# Change in volume per atom and distance to the site's neighbours of point defects in crystals that contain germanium

For 12 point defects in crystals that contain germanium I calculated the change in volume per atom and distance to the site's neighbours with PBEsol, using GPAW 26.7.0. The results are in the table below.

| crystal | crystal structure | defect | change in volume (%) | mean distance to neighbours (Å) |
|---|---|---|---|---|
| Si2Ge3 | Cm | 25% B | −8.4 | 2.111 |
| CsGeI2Br | Pmm2 | 25% Se | −2.4 | 2.579 |
| GeTe | R3m | 12.5% Au, −1.6% biaxial strain in the (0001) plane | −2.3 | 2.913 |
| SrPtGe3 | I4mm | 11.1% Ca | −0.3 | 3.385 |
| Si2Ge | P3m1 | 6.25% Ga | 0.0 | 2.419 |
| Si3Ge2 | C2/m | Ga-doped, cell of 30 atoms | 0.1 | 2.415 |
| Cu3Ge | P-6m2 | 3.7% Fe | 0.1 | 2.604 |
| Si3Ge5 | P3m1 | Al-doped, cell of 32 atoms | 0.3 | 2.434 |
| Si2GeSn | P-4m2 | 12.5% Mg, +2% biaxial strain in the (001) plane | 0.7 | 2.594 |
| Si4Ge | R-3m | Mg-doped, cell of 30 atoms | 1.5 | 2.555 |
| Pt3Ge2 | Cmcm | 8.33% Bi | 2.5 | 2.728 |
| Si3GeSn2 | P3m1 | 25% Bi | 3.4 | 2.821 |

I see no clear relation between change in volume per atom and distance to the site's neighbours in this table.